Using PBE in Elk, we obtained the effective electron mass and minimum direct gap of 6 crystals with the antifluorite structure. The table shows them. We used structures relaxed with PBEsol. The mean atomic mass follows directly from the composition. It is not computed.

```
crystal	mean atomic mass (u)	electron mass (mₑ)	minimum direct gap (eV)
K2Te	68.6	0.301	2.36
Li2Se	31.0	0.374	3.50
Li2S	15.3	0.400	4.38
Li2Te	47.2	0.354	3.27
Na2Te	57.9	0.216	2.11
Rb2Te	99.5	0.301	2.23
```

The effective electron mass largely follows the minimum direct gap. Crystals with a larger minimum direct gap mostly show a larger effective electron mass.